This table gathers calculated density, volume per atom and band gap for 12 crystals that contain oxygen. The calculations were done in SIESTA with PBEsol.

| crystal | structure | density (g/cm³) | volume per atom (Å³) | band gap (eV) |
|---|---|---|---|---|
| LiHf2BiO6 | R3 | 8.645 | 12.85 | 2.82 |
| TaAlO4 | P-4m2 | 7.749 | 9.71 | 3.01 |
| KHfTiBiO6 | F-43m | 7.452 | 12.71 | 1.09 |
| CdO | P6_3/mmc | 7.061 | 15.10 | 0.00 |
| HfTi3O8 | P-42m | 6.269 | 9.94 | 2.46 |
| RbSbO3 | cubic perovskite | 6.190 | 13.69 | 0.00 |
| AlGaIn2O6 | Cm | 5.724 | 12.25 | 1.83 |
| NbPO5 | P4/nmm | 4.024 | 12.02 | 3.12 |
| CaCuSO | Pmmm | 3.928 | 16.03 | 0.00 |
| CaTiO3 | P4mm | 3.889 | 11.61 | 2.08 |
| MgO | CsCl type | 3.622 | 9.24 | 2.35 |
| CO2 | R32 | 2.645 | 9.21 | 5.60 |

CaCuSO has the largest volume per atom here, 16.03 Å³, while CO2 has the smallest volume per atom, 9.21 Å³. Crystals with a larger volume per atom mostly have a smaller band gap. Not every pair fits. NbPO5 has a volume per atom of 12.02 Å³ and MgO one of 9.24 Å³, so the volume per atom of NbPO5 is larger, but the band gap of NbPO5 is larger: 3.12 eV, compared with 2.35 eV for MgO. The volume per atom is almost identical for MgO and CO2, 9.24 Å³ against 9.21 Å³, yet their band gaps differ clearly, 2.35 eV against 5.60 eV.

It is well known that PBEsol usually underestimates band gaps compared with measurement.